Calculated surface energy, band gap and ionisation energy for films that contain tungsten

Below are calculated values of the surface energy, band gap and ionisation energy for 6 films that contain tungsten. The method throughout was r2SCAN, run in GPAW 26.7.0.

| crystal | crystal structure | film | surface energy (J/m²) | band gap (eV) | ionisation energy (eV) |
|---|---|---|---|---|---|
| Sr2MgWO6(100) | I4/m | 11.0 Å | 1.49 | 2.17 | 5.6 |
| TiWO4(100) | Pmn2_1 | 5.7 Å | 1.21 | 0.36 | 4.2 |
| CaWO4(101) | I4_1/a | 14.2 Å | 0.70 | 4.56 | 6.4 |
| SrWO4(001) | I4_1/a | 8.9 Å | 0.55 | 4.82 | 7.6 |
| BaWO4(110) | I4_1/amd | 5.7 Å | 0.44 | 5.11 | 7.3 |
| Ag4WO4(001) | I4/mmm | 9.7 Å | 0.30 | 1.68 | 5.4 |

By and large, the ionisation energy rises with the band gap. Crystals whose band gap is larger tend to have an ionisation energy that is higher. It does not hold for BaWO4(110) against SrWO4(001): band gap 5.11 eV against 4.82 eV, but ionisation energy 7.3 eV against 7.6 eV, so the ionisation energy of BaWO4(110) is lower. For band gap, the extremes are BaWO4(110) at 5.11 eV and TiWO4(100) at 0.36 eV, the former being the largest and the latter the smallest in the set.